Crystals with the rock-salt structure compared by mean nearest-neighbour distance, density and minimum direct gap

Here we give calculated mean nearest-neighbour distance, density and minimum direct gap for 8 crystals with the rock-salt structure. All values come from AM05 runs in ABINIT.

```
crystal,mean nearest-neighbour distance (Å),density (g/cm³),minimum direct gap (eV)
NaCl,2.846,2.106,5.03
RbBr,3.487,3.238,4.31
CsBr,3.668,3.581,4.41
BN,1.739,3.919,5.93
TlCl,3.218,5.975,2.44
BaO,2.765,6.020,1.97
PbS,2.961,7.650,0.31
PbSe,3.063,8.271,0.27
```

In this set, the mean nearest-neighbour distance is largest for CsBr (3.668 Å) and smallest for BN (1.739 Å). No clear link between mean nearest-neighbour distance and minimum direct gap appears in these data.